A table of ionisation energy and minimum direct gap for films with (110) faces

The table below collects the ionisation energy and minimum direct gap for 10 films with (110) faces, computed with SCAN in GPAW. For the structures, we used ones already relaxed with PBEsol, a separate method from the one used here.

| crystal | crystal structure | film | ionisation energy (eV) | minimum direct gap (eV) |
|---|---|---|---|---|
| AlP(110) | zinc blende | 3.9 Å | 6.3 | 2.807 |
| GaAgSe2(110) | I-42d | 8.4 Å | 5.9 | 1.762 |
| Ga2InN3(110) | Cmc2_1 | 9.9 Å | 5.7 | 1.401 |
| GaP(110) | zinc blende | 5.8 Å | 5.6 | 1.037 |
| GaAs(110) | zinc blende | 4.0 Å | 5.4 | 2.001 |
| GaCuSe2(110) | I-42d | 11.9 Å | 5.3 | 1.171 |
| Ge(110) | diamond | 6.0 Å, H-capped | 4.8 | 1.721 |
| SnSe(110) | rock salt | 8.4 Å | 4.7 | 0.900 |
| GaSb(110) | zinc blende | 13.0 Å | 4.6 | 0.735 |
| Ga2SbP(110) | – | 8 Å, Sb at the surface | 4.1 | 0.586 |

Of all the crystals here, AlP(110) gives the largest minimum direct gap, 2.807 eV, and Ga2SbP(110) the smallest minimum direct gap, 0.586 eV. Broadly, crystals with a larger minimum direct gap also have a higher ionisation energy, though not every pair follows this. One exception is Ge(110) against GaP(110): Ge(110) has the larger minimum direct gap (1.721 eV against 1.037 eV), yet its ionisation energy is lower, 4.8 eV against 5.6 eV.